LAMMPS was used with rigid-ion Morse to calculate the elastic constant C33, elastic constant C12 and density of 10 crystals that contain silicon. The table gives the results.

```
crystal	C33 (GPa)	C12 (GPa)	density (g/cm³)
Zr2TiSiO8 (I-4)	383	222.4	5.1
Mg2ZrSiO6 (R3)	226	143.6	4.2
Mg4Ti2SiGeO12 (R3)	293	144.2	4.0
TiSiO4 (R-3m)	199	75.1	1.9
Mg3SiO5 (P4/nmm)	186	70.8	3.1
SiGeO4 (I-4m2)	272	229.6	4.8
ZnSiO3 (R3c)	309	166.6	5.3
ZrSiGeSnO8 (I-4)	273	247.7	5.9
TiSiO4 (P-42_1m)	533	145.0	4.1
SiO2 (P4_12_12)	41	8.7	2.5
```

In most pairs of crystals, the one with the higher elastic constant C33 also has the higher elastic constant C12. TiSiO4 (P-42_1m) is an exception. Its elastic constant C33 is higher than that of ZrSiGeSnO8, 533 GPa against 273 GPa. Yet its elastic constant C12 is lower, 145.0 GPa against 247.7 GPa. The elastic constant C33 is highest for TiSiO4 (P-42_1m) and lowest for SiO2. The values are 533 GPa and 41 GPa.